Results for films that contain molybdenum: work function and density of states near the Fermi level

The following table gives calculated values for 15 films that contain molybdenum: the work function and density of states near the Fermi level, obtained with r2SCAN+rVV10 in VASP. The crystal structures were relaxed beforehand with PBEsol.

| crystal | crystal structure | film | work function (eV) | DOS within 0.2 eV of the Fermi level (states/eV per atom) |
|---|---|---|---|---|
| AlMoB(001) | Cmcm | 9.3 Å | 4.44 | 0.40 |
| WMoSi2(10-10) | P-3m1 | 8.1 Å | 4.71 | 0.62 |
| TaWMo2Si8(010) | Cmm2 | 7.9 Å | 4.52 | 0.38 |
| WMo3Si8(010) | Immm | 3.9 Å | 4.51 | 1.02 |
| WMoSi4(010) | Cmmm | 7.8 Å | 4.62 | 0.36 |
| ReMoTe2S2(110) | Imm2 | 15.0 Å | 4.82 | 0.29 |
| Nb2WMo2(10-11) | R-3m | 11.3 Å | 3.46 | 0.70 |
| Ta3Mo3N4(110) | P4mm | 4.3 Å | 3.55 | 0.85 |
| Pt2Mo(001) | – | 12 Å, Pt at the surface | 5.63 | 0.81 |
| Ta3Mo2(010) | Fmmm | 6.9 Å | 4.91 | 1.03 |
| Ti2Mo2CN(100) | I-4m2 | 8.4 Å | 3.99 | 0.67 |
| TiMoC(11-20) | P3m1 | 6.0 Å | 3.59 | 0.81 |
| Zr3MoC4(010) | C2/m | 4.9 Å | 3.58 | 0.39 |
| TiNbMo2(010) | Imm2 | 6.6 Å | 4.67 | 1.23 |
| CrMoCN(11-20) | P3m1 | 8.3 Å | 4.24 | 0.49 |

Sorting the crystals by work function leaves the density of states near the Fermi level without any clear order, so the two appear unrelated in this set. No crystal in the table has a density of states near the Fermi level above that of TiNbMo2(010), which is 1.23 states/eV per atom, and none has one below that of ReMoTe2S2(110), which is 0.29 states/eV per atom.